For 14 crystals that contain oxygen, I give the volume per atom and density below. These are calculated values, obtained with MACE-MPA-0 as implemented in MACE. The mean atomic mass is not a calculated result. It follows directly from the formula.

| crystal | volume per atom (Å³) | mean atomic mass (u) | density (g/cm³) |
|---|---|---|---|
| Bi4SbIO4 (C2/m) | 21.20 | 115 | 9.0 |
| ZrTiTa2O8 (Pmm2) | 10.88 | 52 | 8.0 |
| LuV2BiO8 (I-4) | 12.45 | 51 | 6.8 |
| BaNaZrBiO6 (F-43m) | 15.07 | 56 | 6.1 |
| CdCu2SnO4 (P-31m) | 14.49 | 53 | 6.0 |
| Al3In2CuO8 (Cm) | 11.37 | 36 | 5.2 |
| LaNO4 (I4_1/amd) | 12.69 | 36 | 4.7 |
| MgNbAl2O6 (R32) | 9.58 | 27 | 4.6 |
| ScAl3Ga4O12 (P1) | 10.76 | 30 | 4.6 |
| Mg2GeTe2O2 (Cm) | 21.39 | 58 | 4.5 |
| Na2TiMoO6 (P4/mmm) | 11.97 | 29 | 4.0 |
| Li2Mn2CoO8 (C2/m) | 10.50 | 24 | 3.8 |
| Li2ScRhO4 (P-3m1) | 12.64 | 28 | 3.7 |
| Mg2TiO4 (spinel) | 10.86 | 23 | 3.5 |

The largest volume per atom in the table belongs to Mg2GeTe2O2, at 21.39 Å³, and the smallest to MgNbAl2O6, at 9.58 Å³. The mean atomic mass and the volume per atom tend to rise together in this table.

ZrTiTa2O8 and Li2ScRhO4 do not fit the tendency. With 52 u against 28 u, ZrTiTa2O8 has the higher mean atomic mass, while its volume per atom of 10.88 Å³ is smaller than the 12.64 Å³ of Li2ScRhO4. The 3 crystals that contain bismuth have a mean volume per atom of 16.24 Å³. The others average 12.47 Å³.